Here are the Fermi velocities I calculated for 7 crystals of space group R3m that contain antimony, using r2SCAN+rVV10 as implemented in VASP. The crystal structures themselves had been relaxed beforehand with PBE. The mean atomic mass follows from the formula of each crystal and is not one of the calculated results.

```
crystal,mean atomic mass (u),mean Fermi velocity (×10⁵ m/s)
SnPbBiSb,164.16,6.8
CuSbTe2,110.13,3.7
MgRuSb2,92.22,4.1
CuSbSe2,85.81,3.7
AlInSbAs,84.62,7.8
InBSbAs,80.58,9.3
AlInSbP,73.63,8.6
```

The mean atomic mass and the Fermi velocity broadly run against each other here, so that a higher mean atomic mass usually comes with a lower Fermi velocity. An example that does not follow the pattern is SnPbBiSb, whose mean atomic mass of 164.16 u exceeds the 85.81 u of CuSbSe2, while the Fermi velocity of SnPbBiSb (6.8 ×10⁵ m/s) is higher than that of CuSbSe2 (3.7 ×10⁵ m/s). The 3 crystals that contain indium have a mean Fermi velocity of 8.6 ×10⁵ m/s, while the others average 4.6 ×10⁵ m/s.